We calculated band gap and effective hole mass for 10 crystals of 5 elements. The method was PBEsol and the program was GPAW 26.7.0. The results are collected in the table below. The mean atomic mass follows from the formula alone. No calculation of the crystal is needed for it. We should expect the band gaps from PBEsol to be somewhat small. They are usually below the measured ones.

```
crystal         structure  band gap (eV)  hole mass (mₑ)  mean atomic mass (u)
ZrHfSi2Ge4O16        C2/m            1.7             1.7                 36.35
SrCaTaAlO6          F-43m            3.6             1.1                 43.16
Na8Tl2Br2Cl3F5         Pm            1.5             0.9                 47.69
ZrHfGeSnO8             Pm            2.0             1.7                 49.09
Ba4ZrHfTi2O12      I4/mmm            2.3             1.2                 55.34
Rb2Ti2Ag2PN3         Fmm2            0.4             1.0                 55.54
MgAg2GeTeS3            Cc            0.7             0.5                 67.06
MnCdCu4Si2Se8          Pm            0.5             0.2                 69.34
Mg5ZnHg2Te4S4          P1            0.4             0.2                 76.67
Cs2BaSnBr2Cl4      I4/mmm            3.1             0.5                 82.35
```

For the effective hole mass, a mean of 1.5 mₑ holds for the 3 crystals that contain zirconium, and a mean of 0.6 mₑ for the others. Sorting the rows by effective hole mass reveals a pattern. Crystals whose effective hole mass is larger tend to have a mean atomic mass that is lower, though not in every case. The tendency does not hold everywhere. Take ZrHfGeSnO8 and SrCaTaAlO6. The effective hole mass of ZrHfGeSnO8 is 1.7 mₑ and that of SrCaTaAlO6 is 1.1 mₑ, so ZrHfGeSnO8 has the larger effective hole mass. Even so, the mean atomic mass of ZrHfGeSnO8 is higher than that of SrCaTaAlO6, 49.09 u compared with 43.16 u.